The table below gives the change in volume per atom, distance to the site's neighbours and density of states near the Fermi level for 9 point defects in crystals that contain scandium. All values were obtained from PBE calculations carried out in the unnamed plane-wave code.

| crystal | crystal structure | defect | change in volume (%) | mean distance to neighbours (Å) | DOS within 0.4 eV of the Fermi level (states/eV per atom) |
|---|---|---|---|---|---|
| ScNbB2 | Pmn2_1 | C-doped, cell of 32 atoms | -0.8 | 1.759 | 0.54 |
| Sc5PN4 | R-3m | C-doped, cell of 40 atoms | 0.6 | 2.269 | 0.16 |
| ScNb2VB4 | Amm2 | Cr-doped, cell of 32 atoms | -0.5 | 2.329 | 0.46 |
| ScZnSi | P-6m2 | Ga-doped, cell of 36 atoms | 0.6 | 2.439 | 0.42 |
| Sc8P3I3 | C2/m | S-doped, cell of 28 atoms | -3.3 | 2.526 | 0.72 |
| ScGa2InSe6 | P-3m1 | Cl-doped, cell of 30 atoms | 0.5 | 2.597 | 0.37 |
| ScAg2 | I4/mmm | 11.1% Hf | -0.2 | 2.935 | 0.43 |
| ScNb3Re2 | Imm2 | Mg-doped, cell of 36 atoms | -0.3 | 3.173 | 0.58 |
| NaScBi2Sb2 | Amm2 | 10% Pb | 0.6 | 3.386 | 0.39 |

With a density of states near the Fermi level of 0.72 states/eV per atom, S-doped Sc8P3I3 stands at the upper end of the range, while C-doped Sc5PN4, at 0.16 states/eV per atom, marks the lower end. For the majority of entries, a crystal whose change in volume per atom is larger than that of another has a lower density of states near the Fermi level. For Ga-doped ScZnSi and Cl-doped ScGa2InSe6 the trend is reversed: Ga-doped ScZnSi has the larger change in volume per atom of the two (0.6 % against 0.5 %), while its density of states near the Fermi level is higher (0.42 states/eV per atom against 0.37 states/eV per atom).